# Calculated surface energy and net spin moment per atom for films with (110) faces

Below are 10 films with (110) faces. For each one, the table gives surface energy and net spin moment per atom. The values come from PBE calculations in SIESTA.

```
crystal         crystal structure    film  surface energy (J/m²)  net moment per atom (μB)
Co2CuAg(110)                 P4mm   7.6 Å                    1.6                      0.86
Cs2TlFeF6(110)              Fm-3m   9.9 Å                    0.3                      0.50
NaFeF3(110)                  Cmcm   6.0 Å                    0.5                      0.80
MnAlInCu(110)                P4mm   4.2 Å                    1.1                      0.88
CoNiPt2(110)                 Pmmm   8.7 Å                    1.9                      0.86
FeCo(110)               CsCl type  12.1 Å                    2.5                      2.28
FeRu(110)               CsCl type   6.3 Å                    2.5                      1.66
NiPt(110)                  P4/mmm  15.4 Å                    2.3                      0.58
Fe(110)                       bcc  12.0 Å                    2.7                      2.42
AlFe(110)               CsCl type   4.0 Å                    1.8                      1.14
```

- There is a tendency here. A larger net spin moment per atom mostly means a higher surface energy.
- The tendency does not hold for MnAlInCu(110) and NiPt(110). The net spin moment per atom is 0.88 μB for MnAlInCu(110) and 0.58 μB for NiPt(110). The surface energy is 1.1 J/m² for MnAlInCu(110) and 2.3 J/m² for NiPt(110), so lower for MnAlInCu(110).
- The net spin moment per atom ranges from 0.50 μB for Cs2TlFeF6(110) to 2.42 μB for Fe(110).
- For the 6 crystals that contain iron, the mean net spin moment per atom comes to 1.47 μB. For all other crystals, it comes to 0.79 μB.